Table of density, Young's modulus, minimum optical phonon frequency and bulk modulus, crystals that contain nitrogen

The table lists density, Young's modulus, minimum optical phonon frequency and bulk modulus for 10 crystals that contain nitrogen, calculated with SevenNet-0 in SevenNet.

```json
[
  {"crystal": "HfVW2N2 (P4mm)", "density (g/cm³)": 14.13, "Young's modulus (GPa)": 251, "min. optical phonon at Γ (cm⁻¹)": 82.90, "bulk modulus (GPa)": 297},
  {"crystal": "HfMoN2 (P-3m1)", "density (g/cm³)": 11.55, "Young's modulus (GPa)": 201, "min. optical phonon at Γ (cm⁻¹)": 66.46, "bulk modulus (GPa)": 291},
  {"crystal": "HfTi2N3 (Immm)", "density (g/cm³)": 8.41, "Young's modulus (GPa)": 309, "min. optical phonon at Γ (cm⁻¹)": 127.84, "bulk modulus (GPa)": 280},
  {"crystal": "MnMo3N4 (P2/m)", "density (g/cm³)": 8.34, "Young's modulus (GPa)": 298, "min. optical phonon at Γ (cm⁻¹)": -93.38, "bulk modulus (GPa)": 291},
  {"crystal": "ZrNbCrN3 (I4mm)", "density (g/cm³)": 7.17, "Young's modulus (GPa)": 258, "min. optical phonon at Γ (cm⁻¹)": 72.87, "bulk modulus (GPa)": 271},
  {"crystal": "YScIn2N4 (Cm)", "density (g/cm³)": 6.63, "Young's modulus (GPa)": 195, "min. optical phonon at Γ (cm⁻¹)": 107.78, "bulk modulus (GPa)": 156},
  {"crystal": "CdSiSbN (P3m1)", "density (g/cm³)": 5.46, "Young's modulus (GPa)": 33, "min. optical phonon at Γ (cm⁻¹)": 50.63, "bulk modulus (GPa)": 57},
  {"crystal": "YScAlN3 (P3m1)", "density (g/cm³)": 4.84, "Young's modulus (GPa)": 229, "min. optical phonon at Γ (cm⁻¹)": 145.28, "bulk modulus (GPa)": 207},
  {"crystal": "Sc6AlN7 (C2/m)", "density (g/cm³)": 4.24, "Young's modulus (GPa)": 271, "min. optical phonon at Γ (cm⁻¹)": 126.89, "bulk modulus (GPa)": 196},
  {"crystal": "Al2PN (R3m)", "density (g/cm³)": 2.77, "Young's modulus (GPa)": 94, "min. optical phonon at Γ (cm⁻¹)": 153.26, "bulk modulus (GPa)": 85}
]
```

Crystals with a higher bulk modulus mostly have a higher density as well. The tendency does not hold for YScAlN3 and YScIn2N4. Despite a higher bulk modulus (207 GPa against 156 GPa), YScAlN3 has a lower density, 4.84 g/cm³ against 6.63 g/cm³. Of all entries, HfVW2N2 shows the highest density (14.13 g/cm³) and Al2PN the lowest (2.77 g/cm³). In the phonon frequency table, a negative value marks an imaginary frequency, so the structure is not stable as given.